# Table: minimum direct gap and volume per atom of crystals of two elements

The following table covers 12 crystals of two elements. It shows their calculated minimum direct gap and volume per atom, obtained with LAK in VASP 6.6.1. Unlike the other columns, the mean atomic mass was not computed. It is simply read off from the formula.

```
crystal    structure  minimum direct gap (eV)  volume per atom (Å³)  mean atomic mass (u)
SiO2          P3_121                     6.83                  12.5                    20
MgO2            Pa-3                     4.89                   9.5                    19
KI         CsCl type                     4.39                  39.7                    83
MgTe     zinc blende                     3.21                  34.6                    76
BaO2          I4/mmm                     2.82                  17.1                    56
Ge3N4          Fd-3m                     2.76                  10.2                    39
BaSe       rock salt                     2.71                  38.2                   108
Ge2O3         P2_1/c                     2.39                  11.4                    39
ZnSe        wurtzite                     2.17                  23.8                    72
GeO2            Pa-3                     2.04                   8.8                    35
Si7Sn           Amm2                     0.84                  22.2                    39
Na2Pt       P6_3/mmc                     0.54                  21.7                    80
```

For the minimum direct gap, the two ends of the range are SiO2 and Na2Pt. SiO2 sits at the top with 6.83 eV, and Na2Pt sits at the bottom with 0.54 eV. Put the minimum direct gap column next to the mean atomic mass column and no pattern appears. In this set there is no clear link between them. A useful pair is Ge3N4 and BaSe. Their minimum direct gap is almost equal (2.76 eV and 2.71 eV), but the mean atomic mass is 39 u for Ge3N4 and 108 u for BaSe.